### Survey of films with (001) faces: surface energy and mean nearest-neighbour distance

Calculations with MACE-MPA-0 in MACE give the surface energy and mean nearest-neighbour distance of the 17 films with (001) faces listed below.

```
crystal        crystal structure    film  surface energy (J/m²)  mean nearest-neighbour distance (Å)
MgS(001)               rock salt   7.8 Å                  0.391                                 2.55
Al4GeO8(001)                C2/m  22.7 Å                  1.268                                 1.81
WMo2(001)                   Fmmm  20.0 Å                  2.866                                 2.72
Ni(001)                      fcc   8.8 Å                  3.281                                 2.47
Ta4GaSe8(001)              F-43m   5.2 Å                  0.243                                 2.52
LuNi4P2(001)            P4_2/mnm   3.5 Å                  1.732                                 2.28
VAs(001)                    Pnma   9.4 Å                  1.397                                 2.44
W(001)                       bcc  11.1 Å                  4.070                                 2.72
Hg(001)                      bcc   5.7 Å                  0.091                                 3.52
Al2Co(001)                  P2/m   6.3 Å                  1.652                                 2.49
BiVO4(001)                I4_1/a   8.7 Å                  0.316                                 1.86
LiScO2(001)             P4_12_12   9.9 Å                  1.183                                 1.93
TiNbO4(001)               P2_1/c  10.2 Å                  0.704                                 1.91
HfO2(001)                   Pbca  10.1 Å                  1.476                                 2.05
SrCO3(001)                  Pnma  12.8 Å                  0.751                                 1.55
CrB(001)                    Cmcm   4.4 Å                  3.707                                 1.94
TiRuGe(001)               P4/nmm   6.1 Å                  1.204                                 2.60
```

- Of all entries, Hg(001) shows the largest mean nearest-neighbour distance and SrCO3(001) the smallest mean nearest-neighbour distance.
- The surface energy does not follow the mean nearest-neighbour distance in any clear way within this set.
- Ni(001) and Al2Co(001) have nearly the same mean nearest-neighbour distance, 2.47 Å and 2.49 Å, but clearly different surface energies: 3.281 J/m² and 1.652 J/m².